### Data on crystals of two elements: degree of spin polarisation near the Fermi level and net spin moment per atom

This table collects calculated degree of spin polarisation near the Fermi level and net spin moment per atom for 13 crystals of two elements, obtained with r2SCAN as implemented in VASP 6.6.1. The crystal structures were relaxed with PBEsol before these calculations.

| crystal | degree of spin polarisation (%) | net moment per atom (μB) |
|---|---|---|
| Fe2Co (Fmmm) | 40.8 | 2.382 |
| MnS (rock salt) | 22.2 | 2.342 |
| FeCo3 (Pmmm) | 58.2 | 1.997 |
| Co5Ir (C2/m) | 59.9 | 1.668 |
| Fe2N (P-31m) | 32.5 | 1.383 |
| CoRh (Pm) | 39.5 | 1.319 |
| Fe2Ni5 (C2/m) | 68.6 | 1.299 |
| CoPd (P4/mmm) | 67.4 | 1.189 |
| CrAu3 (Cu3Au type) | 14.8 | 1.161 |
| Co2Cu (P-3m1) | 50.4 | 1.158 |
| Ce3Tl (Cu3Au type) | 51.9 | 0.999 |
| Nb2Co7 (C2/m) | 49.6 | 0.989 |
| Ag3Ru (Cmmm) | 36.8 | 0.359 |

For net spin moment per atom, the extremes are Fe2Co with 2.382 μB and Ag3Ru with 0.359 μB. Sorting the entries by net spin moment per atom gives no recognizable pattern in the degree of spin polarisation near the Fermi level. Taking only the 4 crystals that contain iron, the mean net spin moment per atom comes to 1.765 μB. The remaining crystals give 1.243 μB.